This table contains 17 point defects in crystals that contain oxygen together with their maximum atomic spin moment, distance to the site's neighbours and change in volume per atom. None of the values were taken from elsewhere, since I calculated all of them with PBE in VASP.

```
crystal	crystal structure	defect	max. spin moment of an atom (μB)	mean distance to neighbours (Å)	change in volume (%)
BPO4	I-4	Sn-doped, cell of 30 atoms	0.14	1.955	6.2
K2Sn2O3	R-3m	Bi-doped, cell of 28 atoms	0.17	2.151	-0.6
SiGeO4	P2_1	Ga-doped, cell of 24 atoms	0.18	1.838	3.3
AlBi3O6	R3	Ge-doped, cell of 30 atoms	0.28	2.333	-0.3
MgZn3O4	P3m1	Ag-doped, cell of 32 atoms	0.29	2.219	1.9
SiO2	C2	25% Ag	0.30	1.987	-3.3
YTaO4	C2/c	Hf-doped, cell of 24 atoms	0.45	2.239	-3.2
MgZnW2O8	P2	N-doped, cell of 24 atoms	0.46	1.868	0.9
Hf2SiGeO8	I-4	12.5% N	0.52	1.835	1.7
TaNbO5	Cm	Mo-doped, cell of 28 atoms	0.77	1.988	-0.3
Y2O3	Ia-3	Ti-doped, cell of 40 atoms	0.81	2.144	-1.8
ZrO2	P4_2/nmc	V-doped, cell of 24 atoms	0.94	1.861	-2.3
Ti3VO8	Pm	Cl-doped, cell of 24 atoms	1.40	2.415	0.5
NiCO3	R-3c	8.33% N	1.61	1.309	-1.5
CrAgO2	R-3m	Zn-doped, cell of 28 atoms	2.80	2.159	-0.6
Sr2Co2O5	P4/mmm	12.5% Mn	3.45	1.884	0.7
MgZnO2	P3m1	Mn-doped, cell of 36 atoms	4.34	2.052	0.5
```

For these crystals, knowing the maximum atomic spin moment does not tell me much about the change in volume per atom. The maximum atomic spin moment ranges from 0.14 μB for Sn-doped BPO4 to 4.34 μB for Mn-doped MgZnO2.